### Point defects in crystals that contain oxygen: distance to the site's neighbours and maximum gap near the Fermi level

This table holds 12 point defects in crystals that contain oxygen. For each one it gives the distance to the site's neighbours and maximum gap near the Fermi level, as calculated with PBEsol in VASP 6.6.1.

```
crystal    crystal structure                      defect  mean distance to neighbours (Å)  max. gap near the Fermi level (eV)
TiO2                  P6_222                    5.56% Br                             2.48                                 3.4
MgZnCdO3                  Cm                      25% La                             2.28                                 0.8
Zr3HfO8                P-4m2                     6.25% N                             2.11                                 2.9
VBO4                     I-4   F-doped, cell of 24 atoms                             1.59                                 2.6
Sc2Si2O7               Fd-3m  Cd-doped, cell of 44 atoms                             2.14                                 3.7
Mg4ZnO5                 R-3m                     6.67% F                             2.27                                 2.7
LiTaO3                   R3c  Sb-doped, cell of 70 atoms                             2.25                                 2.3
MgO                rock salt                     12.5% F                             2.21                                 3.6
TiSiO4                 F-43m                       25% F                             1.87                                 3.9
AlGaIn2O6                 R3                    12.5% Zn                             2.14                                 2.1
CdGeO3                   R-3                    12.5% Sb                             2.37                                 1.4
Sc2SnPbO6                 R3  Ti-doped, cell of 30 atoms                             2.00                                 0.9
```

TiO2 with 5.56% Br has the largest distance to the site's neighbours in the table, 2.48 Å. F-doped VBO4 has the smallest, 1.59 Å. For these crystals, the distance to the site's neighbours and the maximum gap near the Fermi level do not seem to be related. MgZnCdO3 with 25% La and Sb-doped LiTaO3 have nearly the same distance to the site's neighbours: 2.28 Å and 2.25 Å. Their maximum gap near the Fermi level differs clearly, 0.8 eV against 2.3 eV.